### Computed values of elastic constant C33, density and elastic constant C12 for crystals that contain gallium

For 8 crystals that contain gallium, the table gives the elastic constant C33, density and elastic constant C12 as calculated with GFN1-xTB in tblite. Whether every one of these crystals can actually be made is not settled by such calculations. Some are known only on paper.

```
crystal	C33 (GPa)	density (g/cm³)	C12 (GPa)
Al2GaP3 (P3m1)	127.17	2.8	42.4
Al2GaIn2P5 (R3m)	129.12	3.6	48.8
Al2Ga6As7P (P3m1)	119.06	4.6	39.4
Ga5InAs3P3 (P3m1)	113.60	4.6	48.0
Ga4SbAs2P (P-42m)	86.75	4.9	45.7
Ga5SbAs6 (P31m)	71.54	5.1	61.6
Ga6BiPO14 (R3m)	138.69	5.3	78.6
YGa6InN8 (P-42m)	132.32	5.9	73.2
```

A higher elastic constant C12 is, for the most part, accompanied by a higher density. The tendency does not hold for Al2GaIn2P5 and Ga4SbAs2P. Although Al2GaIn2P5 has a higher elastic constant C12 (48.8 GPa, compared with 45.7 GPa), its density is lower: 3.6 g/cm³ against 4.9 g/cm³. With 5.9 g/cm³, YGa6InN8 has the highest density of all, while the density of Al2GaP3, 2.8 g/cm³, is the lowest in the table. Averaged over the 3 crystals that contain aluminium, the density is 3.7 g/cm³. Over the remaining crystals it is 5.2 g/cm³.